Results for crystals of space group R3m: effective electron mass and minimum direct gap

The effective electron mass and minimum direct gap of 9 crystals of space group R3m were computed at the rSCAN level with GPAW. The table below collects the results.

```
crystal	electron mass (mₑ)	minimum direct gap (eV)
AgAsO3	0.33	1.0
NaAgIBr	0.27	2.6
NaAgBrCl	0.32	2.9
AgNO3	0.90	2.7
KNbSe3	0.45	0.8
Al2AsP	0.32	2.6
Ga2AsP	0.11	1.4
AgPO3	0.45	2.0
B2SbAs	0.30	1.6
```

No clear relation between effective electron mass and minimum direct gap was seen in this table.